This table holds calculated values, not measured ones: the band gaps of 9 crystals of space group I4/mcm that contain oxygen, obtained with LDA in Quantum ESPRESSO. The geometries were fixed in advance by a relaxation with PBE, and these calculations used them as they were. The mean atomic mass is given by the formula and does not depend on the calculations.

```
crystal  mean atomic mass (u)  band gap (eV)
CaRuO3                     38           0.00
CaOsO3                     56           0.00
SrRuO3                     47           0.00
MgZrO3                     33           1.93
PbZrO3                     69           2.09
BaZrO3                     55           3.06
LaAlO3                     43           3.46
SrZrO3                     45           3.55
SrHfO3                     63           4.01
```

Knowing the band gap of a crystal in this table tells me little about its mean atomic mass.